This table gathers calculated surface energy and mean nearest-neighbour distance for 7 films that contain gold. The calculations were done in MACE with MACE-MPA-0.

| crystal | crystal structure | film | surface energy (J/m²) | mean nearest-neighbour distance (Å) |
|---|---|---|---|---|
| CuAuSn8(100) | C222 | 6.7 Å | 0.388 | 2.79 |
| AuPt(11-20) | WC type | 8.3 Å | 1.328 | 2.70 |
| In4AuPt(11-20) | R-3m | 9.3 Å | 0.638 | 2.78 |
| HfGaAu(11-20) | P-6m2 | 6.7 Å | 1.522 | 2.74 |
| Sr2Au2AsP(11-20) | P-6m2 | 6.6 Å | 0.756 | 2.74 |
| CuAu(11-20) | WC type | 8.6 Å | 0.877 | 2.60 |
| In4Au(110) | Ccce | 11.4 Å | 0.474 | 2.83 |

The mean nearest-neighbour distance spans from 2.60 Å for CuAu(11-20) to 2.83 Å for In4Au(110). The mean nearest-neighbour distance and the surface energy mostly move in opposite directions here. HfGaAu(11-20) and CuAu(11-20) go against this. Although HfGaAu(11-20) has the larger mean nearest-neighbour distance of the two, 2.74 Å against 2.60 Å, its surface energy is higher, 1.522 J/m² against 0.877 J/m².